For this report, 6 crystals that contain niobium were studied. Their volume per atom and density, as calculated with PBE in VASP, are shown in the table. The mean atomic mass in the table is not a result of the calculations. It follows directly from the formula of each crystal.

| crystal | structure | volume per atom (Å³) | density (g/cm³) | mean atomic mass (u) |
|---|---|---|---|---|
| Nb3BN2 | P6/mmm | 13.2 | 6.67 | 52.9 |
| NbFe3Sn | Pm-3m | 20.2 | 6.23 | 75.8 |
| NbAs | P3m1 | 20.4 | 6.83 | 83.9 |
| Hf3NbO2 | P6/mmm | 15.0 | 12.18 | 110.1 |
| NbSnTe4 | F-43m | 28.4 | 7.03 | 120.3 |
| NbTlTe4 | I4mm | 36.1 | 6.20 | 134.6 |

Of the crystals in the table, NbTlTe4 has the largest volume per atom, at 36.1 Å³, and Nb3BN2 has the smallest volume per atom, at 13.2 Å³. On the whole, the mean atomic mass tends to be higher where the volume per atom is larger. NbFe3Sn and Hf3NbO2 go against this tendency. NbFe3Sn has the larger volume per atom of the two (20.2 Å³ against 15.0 Å³), but its mean atomic mass (75.8 u) is lower than that of Hf3NbO2 (110.1 u).